This table covers mean nearest-neighbour distance, Young's modulus and elastic constant C11 for 13 crystals of four elements. The numbers come from calculations. They were run in UPET with PET-MAD-S 1.6+D3(BJ).

| crystal | structure | mean nearest-neighbour distance (Å) | Young's modulus (GPa) | C11 (GPa) |
|---|---|---|---|---|
| TiSnSe3S | P3m1 | 2.59 | 58.6 | 115.8 |
| ZrSn4Se2S8 | P3m1 | 2.59 | 56.7 | 126.6 |
| YSc2GaN4 | R3m | 2.23 | 286.1 | 375.4 |
| ScAlGaN3 | I4mm | 2.01 | 404.7 | 486.0 |
| SrPbI2F2 | R-3m | 2.85 | 20.4 | 57.0 |
| AlGa2InSe4 | P3m1 | 2.50 | 49.5 | 91.2 |
| Ba2ZrSnO6 | P4/mmm | 2.24 | 254.8 | 311.0 |
| In4TeSe2S | R3m | 2.67 | 39.2 | 66.9 |
| GaInSeS | R3m | 2.50 | 49.0 | 86.3 |
| AlBPN | P-6m2 | 1.82 | 120.3 | 446.1 |
| AlCd2AgS4 | I-42m | 2.36 | 48.8 | 82.4 |
| Ga8Te2Se5S | P3m1 | 2.46 | 48.2 | 92.0 |
| Al4GaInAs6 | P3m1 | 2.46 | 93.7 | 121.8 |

Compare the elastic constant C11 with the Young's modulus. Crystals with a higher elastic constant C11 mostly have a higher Young's modulus too. This is a tendency, not a rule. Not every pair fits. Ga8Te2Se5S has the higher elastic constant C11, 92.0 GPa compared with 86.3 GPa for GaInSeS. Its Young's modulus, 48.2 GPa, is lower than the 49.0 GPa of GaInSeS. ScAlGaN3 has the highest Young's modulus in the table, at 404.7 GPa. SrPbI2F2 has the lowest, at 20.4 GPa.